This table contains calculated values of band gaps for 12 crystals of four elements. The calculations used PBE+D3(BJ) and were carried out in VASP. The mean atomic mass follows from the chemical formula and is therefore not an output of the calculations.

\begin{tabular}{lrr}
\hline
crystal & mean atomic mass (u) & band gap (eV) \\
\hline
Na2AgAsF6 (I4mm) & 34.28 & 2.35 \\
Na2AgAsF6 (Fm-3m) & 34.28 & 1.87 \\
H2CClF (P2\_1) & 13.70 & 6.03 \\
BH12C4N (P-1) & 4.72 & 5.43 \\
H18C8N4O5 (C2) & 7.15 & 3.69 \\
Cs2AgBiBr6 (Fm-3m) & 106.21 & 1.25 \\
LaRuAsO (P4/nmm) & 82.73 & 0.00 \\
HgC2S2N2 (C2/m) & 45.25 & 2.20 \\
ZnGaSiH (P3m1) & 41.05 & 0.00 \\
H23C2NO10 (P1) & 6.14 & 4.70 \\
Cs2Mo2PbO8 (R-3m) & 60.99 & 3.54 \\
LaTaNO2 (Imma) & 73.17 & 0.00 \\
\hline
\end{tabular}

For the subset of 5 crystals that contain carbon, the average band gap is 4.41 eV. The complementary subset averages 1.29 eV. Band gap and mean atomic mass tend to move in opposite directions in this table. The tendency does not hold for Cs2Mo2PbO8 compared with Na2AgAsF6 (Fm-3m). Although the band gap of Cs2Mo2PbO8 is larger (3.54 eV against 1.87 eV), its mean atomic mass, 60.99 u, is higher than the 34.28 u of Na2AgAsF6 (Fm-3m). Another exception occurs for H2CClF relative to H23C2NO10. Band gap: 6.03 eV for H2CClF, 4.70 eV for H23C2NO10, so the band gap of H2CClF is larger. Mean atomic mass: 13.70 u for H2CClF, 6.14 u for H23C2NO10, so the mean atomic mass of H2CClF is higher.